Computed values of maximum atomic spin moments for crystals of space group Imma that contain oxygen

Using PBE in VASP 6.6.1, the maximum atomic spin moments were calculated for 6 crystals of space group Imma that contain oxygen, and these values make up the table below. The geometries were not relaxed as part of these calculations, but had been relaxed beforehand with PBEsol. Unlike the other columns, the mean atomic mass was not calculated but taken from the formula of each crystal.

```
crystal  mean atomic mass (u)  max. spin moment of an atom (μB)
LuVO3                      55                             1.792
YVO3                       38                             1.779
LaVO3                      48                             1.736
SrRuO3                     47                             1.308
LiVCuO4                    26                             0.586
NiCuO4                     31                             0.323
```

The maximum atomic spin moment and the mean atomic mass appear to be linked, since a larger maximum atomic spin moment generally comes with a higher mean atomic mass in this set. When YVO3 and LaVO3 are compared, the tendency is reversed: YVO3 has the larger maximum atomic spin moment, 1.779 μB against 1.736 μB, yet its mean atomic mass is lower, 38 u against 48 u. The crystals LuVO3 and YVO3 show that a similar maximum atomic spin moment does not mean a similar mean atomic mass, since their maximum atomic spin moment values are 1.792 μB and 1.779 μB but their mean atomic mass values are 55 u and 38 u.